Computed values of lattice parameter b, net spin moment per atom and lattice parameter c for crystals of space group Fmmm that contain carbon

For this report I calculated the lattice parameter b, net spin moment per atom and lattice parameter c of 6 crystals of space group Fmmm that contain carbon with PBE+U, using VASP, and the results are collected in the table.

```
crystal	b (Å)	net moment per atom (μB)	c (Å)
Gd3Ru8B2C4	9.74	1.25	16.987
LaGd2Ru8C6	9.81	0.84	16.701
Eu3Rh8C6	10.22	1.24	16.704
Gd3Ru8C6	9.75	1.25	16.701
Eu2Au5C4	10.67	1.28	11.750
Gd2Rh5C4	10.36	1.37	10.704
```

The lattice parameter b ranges from 9.74 Å for Gd3Ru8B2C4 to 10.67 Å for Eu2Au5C4. There is a rough trend in the table. The crystals with a larger lattice parameter b usually have a smaller lattice parameter c. I noticed at least one case that does not fit. With 10.22 Å, the lattice parameter b of Eu3Rh8C6 is larger than the 9.75 Å of Gd3Ru8C6, but the lattice parameter c of Eu3Rh8C6 is larger, at 16.704 Å against 16.701 Å.